## Formation energy and mean nearest-neighbour distance of crystals of space group C2/m

Each row of the table is one of 15 crystals of space group C2/m, and the columns give the formation energy and mean nearest-neighbour distance. All values come from calculations with rev-vdW-DF2, run in VASP.

```
crystal    formation energy (eV/atom)  mean nearest-neighbour distance (Å)
PtSn2S6                         −0.52                               2.4821
FeC2S2N2                         0.14                               1.4235
NiSbS3                          −0.23                               2.3569
MnH4S2Cl2                       −0.46                               1.7144
BiS2                            −0.42                               2.4699
MoSn2S6                         −0.51                               2.4873
ZrPtSe4                         −0.77                               2.5934
MoSn2Te6                        −0.09                               2.8377
MnAsSe3                         −0.22                               2.4608
Ta2Mo3                          −0.10                               2.7150
MnI2                            −0.68                               2.8765
GePSe3                          −0.13                               2.3517
CdSnCl4                         −1.17                               2.6993
MoSn2Se6                        −0.31                               2.6222
FePO3                           −1.51                               1.6609
```

In this table, the mean nearest-neighbour distance and the formation energy show no clear relation to each other. Consider MoSn2S6 2.4873 Å, MoSn2Se6 2.6222 Å, MoSn2Te6 2.8377 Å. Here a single element moves down its group, and the mean nearest-neighbour distance goes up with every step.